## Calculated density and minimum direct gap of crystals of space group P6_3/mmc

The density and minimum direct gap of 9 crystals of space group P6_3/mmc were computed with r2SCAN in GPAW. The table collects the results.

```
crystal  density (g/cm³)  minimum direct gap (eV)
Na3Bi               3.74                      0.3
LuAl3C3             5.70                      1.5
ScInO3              5.39                      3.0
CsNiI3              4.91                      1.6
RbO                 4.07                      2.9
RbCdBr3             4.29                      3.4
MgSe2               4.07                      0.4
LiO                 2.32                      2.8
CaTe                3.48                      2.9
```

LuAl3C3 has the highest density, at 5.70 g/cm³, and LiO the lowest, at 2.32 g/cm³. We find no clear link between the minimum direct gap and the density here.